## Comparing crystals of space group Im-3m by formation energy and maximum atomic spin moment

This page gives calculated formation energy and maximum atomic spin moment for 19 crystals of space group Im-3m. The calculations were done in VASP 6.6.1 at the PBE level.

| crystal | formation energy (eV/atom) | max. spin moment of an atom (μB) |
|---|---|---|
| FeAu7 | 0.12 | 2.98 |
| Cr4Ir7Sn6 | 0.07 | 3.37 |
| Fe5Pt3 | -0.05 | 2.92 |
| Fe5Co3 | -0.06 | 2.71 |
| Y4FePb12 | -0.14 | 2.38 |
| AlFe3Co4 | -0.19 | 2.78 |
| V4Ir7Ge6 | -0.25 | 1.81 |
| Lu3Ga2Co6 | -0.36 | 0.91 |
| Mn4Co6IrSi6 | -0.41 | 3.13 |
| Ti4Fe3Co | -0.42 | 0.73 |
| Lu4Fe6OsGe6 | -0.43 | 1.51 |
| Lu4Ga12Co | -0.50 | 0.00 |
| Ti4Co7Ge6 | -0.51 | 0.00 |
| Lu4Ga12Ni | -0.51 | 0.00 |
| HfAl3Co4 | -0.53 | 0.27 |
| Sc4MnRu6Ge6 | -0.56 | 2.64 |
| Lu4Co7Ge6 | -0.59 | 0.00 |
| Y3Ni6Si2 | -0.66 | 0.00 |
| Lu4Ni7Ge6 | -0.67 | 0.00 |

On the whole, the maximum atomic spin moment and the formation energy go up together: a larger maximum atomic spin moment tends to come with a higher formation energy. Sc4MnRu6Ge6 and Ti4Fe3Co go the other way. Although the maximum atomic spin moment of Sc4MnRu6Ge6 (2.64 μB) is larger than that of Ti4Fe3Co (0.73 μB), the formation energy of Sc4MnRu6Ge6 (-0.56 eV/atom) is lower than that of Ti4Fe3Co (-0.42 eV/atom).

Crystals that contain nickel (3 of them) have a mean formation energy of -0.61 eV/atom, compared with -0.30 eV/atom for the others. The formation energy ranges from -0.67 eV/atom for Lu4Ni7Ge6 up to 0.12 eV/atom for FeAu7.